# Results for crystals that contain potassium: maximum atomic spin moment and formation energy

For 18 crystals that contain potassium, the table shows maximum atomic spin moment and formation energy. These are results of PBE+U calculations run in VASP 6.6.1.

| crystal | structure | max. spin moment of an atom (μB) | formation energy (eV/atom) |
|---|---|---|---|
| K2VCrF10 | Pmc2_1 | 2.02 | −3.018 |
| Cs2KMn2F7 | I4/mmm | 4.66 | −3.009 |
| K3VF8 | Cmcm | 0.00 | −2.934 |
| K4CaCo3F12 | P-1 | 2.79 | −2.927 |
| K3Fe2F9 | P-62c | 4.39 | −2.881 |
| KMnCdF6 | Imma | 3.83 | −2.779 |
| KMnZn3F9 | P-6c2 | 4.68 | −2.710 |
| CsK2Ni2F7 | I4/mmm | 1.83 | −2.684 |
| K2NaCr8O17 | Cm | 2.82 | −2.027 |
| KMn2Mo2O10 | C2/m | 3.81 | −1.981 |
| KMn4O8 | C2/m | 3.87 | −1.945 |
| KMn2As2O8 | R-3 | 4.36 | −1.898 |
| Rb3KCr2O5 | C2/c | 2.80 | −1.777 |
| RbK2CrO3 | C2/m | 2.82 | −1.725 |
| K8CrO6 | P6_3cm | 1.99 | −1.593 |
| KCoO2 | I-42d | 2.83 | −1.542 |
| K4CoO3 | Cc | 2.54 | −1.398 |
| Cs2K2Co3O5 | P-1 | 2.61 | −1.338 |

At the top of the range in formation energy stands Cs2K2Co3O5, with −1.338 eV/atom. At the bottom stands K2VCrF10, with −3.018 eV/atom. Knowing the formation energy of a crystal in this table says little about its maximum atomic spin moment.

Among the crystals, the 10 that contain oxygen average −1.722 eV/atom in formation energy. The others average −2.868 eV/atom. The formation energy hardly differs between K2VCrF10 and Cs2KMn2F7, −3.018 eV/atom and −3.009 eV/atom. Their maximum atomic spin moment does: 2.02 μB and 4.66 μB.